**Table of Fermi velocity and density of states near the Fermi level for crystals that contain germanium**

Each row holds one of 7 crystals that contain germanium. The columns give Fermi velocity and density of states near the Fermi level. The values come from calculations with PBEsol in VASP 6.6.1.

```
crystal	mean Fermi velocity (×10⁵ m/s)	DOS within 0.2 eV of the Fermi level (states/eV per atom)
HfGe2Sn (R3m)	2.83	0.18
GeSnPbC (Pmm2)	6.44	0.34
TaNbGe2 (Pmm2)	6.30	0.38
GeSn2 (fluorite)	9.58	0.40
GaGeSn2 (Cm)	9.28	0.43
CrCo2Ge (Heusler)	1.92	0.62
Ta2GeC (P-4m2)	3.25	0.64
```

In this table the Fermi velocity and the density of states near the Fermi level show no clear relation. The density of states near the Fermi level ranges from 0.18 states/eV per atom for HfGe2Sn to 0.64 states/eV per atom for Ta2GeC. Averaged over the 4 crystals that contain tin, the density of states near the Fermi level is 0.34 states/eV per atom. Averaged over the others, it is 0.55 states/eV per atom.